Results for crystals of space group P2/m that contain nitrogen: formation energy, lattice parameter b and density

For 7 crystals of space group P2/m that contain nitrogen, the formation energy, lattice parameter b and density were calculated with PET-OMat-S in UPET. The results follow.

| crystal | formation energy (eV/atom) | b (Å) | density (g/cm³) |
|---|---|---|---|
| Nb7MoN8 | -0.82 | 3.1359 | 8.1 |
| Al3WN4 | -0.71 | 2.8241 | 7.2 |
| Y4Sc3AlN8 | -1.67 | 3.3016 | 5.1 |
| TiCrMo2N4 | -0.66 | 2.9652 | 7.5 |
| InAlN2 | -0.33 | 3.1056 | 6.5 |
| Sc7InN8 | -1.68 | 3.2155 | 4.8 |
| SrMgZnN2 | -0.55 | 3.6000 | 4.8 |

No crystal in the table exceeds the lattice parameter b of SrMgZnN2, which is 3.6000 Å. None falls below that of Al3WN4, which is 2.8241 Å. Crystals with a larger lattice parameter b tend to have a lower density. An exception is Nb7MoN8. With a larger lattice parameter b than Al3WN4 (3.1359 Å and 2.8241 Å), it has the higher density (8.1 g/cm³ and 7.2 g/cm³). Whether each of these crystals can be synthesised is not established by such calculations. Some of them exist only on paper.